For 8 crystals that contain tin, the table gives the net spin moments per atom as calculated with LDA (VWN) in FLEUR. Before these calculations, the structures were relaxed with rev-vdW-DF2. The mean atomic mass is not a calculated result. It follows from the formula.

```json
[
  {"crystal": "VSn2S6 (P-3m1)", "mean atomic mass (u)": 53.4, "net moment per atom (μB)": 0.11},
  {"crystal": "MoSn2S6 (C2/m)", "mean atomic mass (u)": 58.4, "net moment per atom (μB)": 0.00},
  {"crystal": "ReSnS4 (P3m1)", "mean atomic mass (u)": 72.2, "net moment per atom (μB)": 0.11},
  {"crystal": "NiSnBr6 (R3)", "mean atomic mass (u)": 82.1, "net moment per atom (μB)": 0.25},
  {"crystal": "ReSnSe4 (P2/m)", "mean atomic mass (u)": 103.5, "net moment per atom (μB)": 0.00},
  {"crystal": "CrSnTe3 (R-3)", "mean atomic mass (u)": 110.7, "net moment per atom (μB)": 0.60},
  {"crystal": "NiSnI6 (R3)", "mean atomic mass (u)": 117.4, "net moment per atom (μB)": 0.25},
  {"crystal": "CoAuSn4 (C2/m)", "mean atomic mass (u)": 121.8, "net moment per atom (μB)": 0.07}
]
```

In this table, the net spin moment per atom and the mean atomic mass show no clear relation.